# Minimum direct gap and effective hole mass of crystals that contain sulfur

We calculated the minimum direct gap and effective hole mass of 10 crystals that contain sulfur with LDA, using GPAW, and the results are collected in the following table. Structural relaxation had been carried out beforehand using HSE06. The mean atomic mass listed in the table follows from the composition and requires no calculation.

\begin{tabular}{lrrrr}
\hline
crystal & structure & minimum direct gap (eV) & mean atomic mass (u) & hole mass (mₑ) \\
\hline
CaAu2SiS4 & I222 & 2.164 & 74 & 0.587 \\
ScCuS2 & R-3m & 1.750 & 43 & 0.460 \\
Ba2SrS3 & Immm & 2.183 & 76 & 0.520 \\
Mg5HgSe2S4 & P3m1 & 1.163 & 51 & 0.447 \\
Cu2HgSiS4 & I-42m & 0.431 & 61 & 0.352 \\
Sc2TeS2 & Immm & 1.115 & 56 & 0.251 \\
SrAu2SiS4 & I222 & 1.972 & 80 & 0.584 \\
BaW2S6 & C2/m & 0.867 & 77 & 0.575 \\
BeAg2SnS4 & I-4 & 0.853 & 59 & 0.441 \\
Au2SiPbS4 & I222 & 1.540 & 95 & 0.739 \\
\hline
\end{tabular}

The effective hole mass ranges from 0.251 mₑ for Sc2TeS2 to 0.739 mₑ for Au2SiPbS4. The mean atomic mass tends to be higher where the effective hole mass is larger, although the trend is not strict.

An exception is ScCuS2: its effective hole mass (0.460 mₑ) is larger than that of Cu2HgSiS4 (0.352 mₑ), yet its mean atomic mass (43 u) is lower than that of Cu2HgSiS4 (61 u). A further exception is found for CaAu2SiS4 and BaW2S6. Although CaAu2SiS4 has the larger effective hole mass (0.587 mₑ against 0.575 mₑ), its mean atomic mass is lower than that of BaW2S6 (74 u against 77 u). The 3 crystals that contain gold have a mean effective hole mass of 0.637 mₑ, compared with 0.435 mₑ for the remainder.

The present calculations give no indication of whether every crystal considered can be synthesised. Some exist only as hypothetical structures.